**Density and formation energy of selected crystals that contain boron**

For 12 crystals that contain boron, the density and formation energy given below were computed with UPET 0.3.1 at the PET-MAD-S 1.6 level. The mean atomic mass requires no calculation and is obtained from the chemical formula.

```
crystal,mean atomic mass (u),density (g/cm³),formation energy (eV/atom)
AlBSbP (Pmm2),47.6,4.151,0.02
AlGa3B2N6 (Cm),28.5,5.096,-0.78
Sc4AlBN6 (P3m1),25.1,3.346,-1.47
AlBP2 (Cm),24.9,2.388,-0.13
NbGe2B (R3m),62.2,6.721,0.24
AlBPN (R3m),20.7,3.000,-0.46
Al2GaBP4 (P3m1),32.3,2.939,-0.41
Mg2B (rutile),19.8,1.840,0.38
GaB4Sb2N3 (R3m),39.9,5.466,0.36
W2B (I4/mcm),126.2,17.040,-0.28
Al3SiB5 (Amm2),18.1,3.118,0.16
YAl3B2N6 (Cm),23.0,3.582,-1.05
```

Among the crystals considered, Mg2B has the highest formation energy (0.38 eV/atom), while Sc4AlBN6 has the lowest (-1.47 eV/atom). No consistent trend connects the formation energy with the mean atomic mass in the present data. Crystals that contain aluminium, 8 in number, show a mean formation energy of -0.52 eV/atom, whereas the others show a mean of 0.17 eV/atom.